### Memo on elastic constant C44 and bulk modulus of crystals that contain zinc

For 12 crystals that contain zinc I calculated the elastic constant C44 and bulk modulus with SevenNet-0 in SevenNet 0.13.0. The results are in the table that follows. Mean atomic mass is fixed by the formula, so it is not a result of these calculations.

```
crystal              mean atomic mass (u)  C44 (GPa)  bulk modulus (GPa)
ZnSiO3 (R-3)                        28.29         18               180.3
ZnSiN2 (R3m)                        30.37         63               177.1
ScZnAlO4 (R3m)                      28.76         60               166.3
Zn3AlGaO6 (R3m)                     35.35         47               157.6
Zn2Al2CdO6 (R3m)                    35.74         35               149.2
ZnHgSn2O6 (R3)                      59.94          6               120.2
Mg6ZnS7 (R-3m)                      31.12         29                72.6
Ca2ZnCl2O2 (I4/mmm)                 35.49         25                62.7
Zn6As3P (R-3m)                      64.80         15                62.4
Zn3TeS2 (R3)                        64.64         16                56.4
Mg2ZnCd2Te5 (R3m)                   97.68         10                36.6
Li2ZnSnS4 (I-4)                     40.78         25                36.0
```

The data show an inverse link between elastic constant C44 and mean atomic mass, although some crystals may not follow it. I find that Zn3AlGaO6 and ZnSiO3 break the tendency. Zn3AlGaO6 has the higher elastic constant C44 (47 GPa to 18 GPa), while its mean atomic mass, 35.35 u, is higher than that of ZnSiO3, 28.29 u. The elastic constant C44 ranges from 6 GPa for ZnHgSn2O6 to 63 GPa for ZnSiN2. Averaged over the 3 crystals that contain aluminium, the elastic constant C44 is 47 GPa, against 23 GPa for the rest.